### Table of density and volume per atom for crystals of space group C2/m

This table holds the density and volume per atom that I calculated for 9 crystals of space group C2/m. The calculations were done with CHGNet 0.3.0 in the chgnet package. The column with the mean atomic mass comes from the formulas, not from the calculations.

| crystal | density (g/cm³) | mean atomic mass (u) | volume per atom (Å³) |
|---|---|---|---|
| CoRu5Sn6 | 9.053 | 106.4 | 19.5 |
| BaNi2As2 | 6.556 | 80.9 | 20.5 |
| Er2Si2O7 | 5.800 | 45.7 | 13.1 |
| TiVN2 | 5.685 | 31.7 | 9.3 |
| TaNbAl6 | 5.642 | 54.5 | 16.0 |
| Ge | 4.854 | 72.6 | 24.8 |
| Ti3SiO8 | 4.166 | 25.0 | 10.0 |
| NaMnO2 | 4.043 | 27.5 | 11.3 |
| V2Cu2O7 | 3.486 | 31.0 | 14.8 |

On the whole, a larger volume per atom goes with a higher mean atomic mass in this table. Ge and CoRu5Sn6 are an exception. Ge has the larger volume per atom (24.8 Å³ against 19.5 Å³). Yet its mean atomic mass is lower, at 72.6 u against 106.4 u.